### Data for crystals that contain rhodium: calculated net spin moments per atom

We calculated the net spin moments per atom of 10 crystals that contain rhodium with r2SCAN. The calculations were run in VASP, and the results are collected in the table below. All structures were first relaxed with PBE. Only then were the listed properties calculated, with a different method. The mean atomic mass is given from the formula of each crystal. No calculation of the structure enters it.

\begin{tabular}{lrrr}
\hline
crystal & structure & mean atomic mass (u) & net moment per atom (μB) \\
\hline
LiAg3Rh2O6 & C2/m & 52.70 & 0.17 \\
Co9RhIr2 & P-62m & 84.81 & 1.53 \\
RhRu & CsCl type & 101.99 & 1.12 \\
Co2NiRh & Pmm2 & 69.87 & 1.37 \\
Co9Rh2Ir & P-62m & 77.37 & 1.53 \\
Co2Rh & CdI2 type & 73.59 & 1.55 \\
LiRhF6 & R-3 & 27.98 & 0.25 \\
CuRh & WC type & 83.23 & 0.35 \\
Co3Rh & Cmmm & 69.93 & 1.67 \\
CoRhAs & Pnma & 78.92 & 0.27 \\
\hline
\end{tabular}

In this table the net spin moment per atom and the mean atomic mass show no clear relation to each other. Of the crystals listed, Co3Rh has the largest net spin moment per atom, at 1.67 μB, and LiAg3Rh2O6 has the smallest net spin moment per atom, at 0.17 μB.